The table below lists the formation energy, density and density of states near the Fermi level of 8 crystals of space group Amm2 that contain selenium, calculated with rev-vdW-DF2 in VASP 6.6.1.

```
crystal,formation energy (eV/atom),density (g/cm³),DOS within 0.2 eV of the Fermi level (states/eV per atom)
WMoSe6,0.00,6.38,0.479
Hg2SeS,0.01,8.93,0.385
Ca2Zr2Te3Se3,-1.14,4.74,0.207
Zn2SeS,-0.44,5.01,0.159
AlCuSe2,-0.37,5.06,0.197
Cd2SeS,-0.43,5.94,0.058
CdPbSeS,-0.40,7.10,0.123
MoSeO6,-1.10,4.33,0.252
```

Crystals with a higher density generally have a higher formation energy as well, although the trend is not without exceptions. The tendency does not hold for Ca2Zr2Te3Se3 and MoSeO6. The density is 4.74 g/cm³ for Ca2Zr2Te3Se3 and 4.33 g/cm³ for MoSeO6, while the formation energy is -1.14 eV/atom and -1.10 eV/atom respectively, so the formation energy of Ca2Zr2Te3Se3 is lower.